# A look at crystals of four elements through their volumes per atom

None of the numbers in this table were measured. They are the volumes per atom of 9 crystals of four elements, computed with r2SCAN in VASP. Only the mean atomic mass does not come from the calculations, since it is determined by the formula.

| crystal | structure | volume per atom (Å³) | mean atomic mass (u) |
|---|---|---|---|
| Hf2TiNbO8 | Cmm2 | 11.8 | 52.15 |
| Al3CoNiCu | Cmcm | 12.2 | 43.69 |
| LaSc2AlO6 | P4/mmm | 13.0 | 35.18 |
| Ba3HfSnO7 | I4mm | 15.6 | 68.43 |
| Ta2Nb4AsP5 | Cm | 16.1 | 80.28 |
| GaIn3Te2S2 | F222 | 29.1 | 91.69 |
| Al2Ga3InSb6 | Cm | 30.1 | 92.38 |
| Cs3Mg3Br7Cl2 | C2/m | 31.7 | 73.46 |
| CsAlTeS | Pmm2 | 35.7 | 79.89 |

As a rule of thumb, the volume per atom follows the mean atomic mass here. A crystal whose mean atomic mass is higher mostly has a volume per atom that is larger. The tendency does not hold everywhere. Compared with LaSc2AlO6, Hf2TiNbO8 has a higher mean atomic mass (52.15 u against 35.18 u) but a smaller volume per atom (11.8 Å³ against 13.0 Å³). Ta2Nb4AsP5 and CsAlTeS are a near match in mean atomic mass (80.28 u and 79.89 u) but not in volume per atom, which is 16.1 Å³ for Ta2Nb4AsP5 and 35.7 Å³ for CsAlTeS. On average, the volume per atom is 13.5 Å³ for the 3 crystals that contain oxygen and 25.8 Å³ for the remaining ones.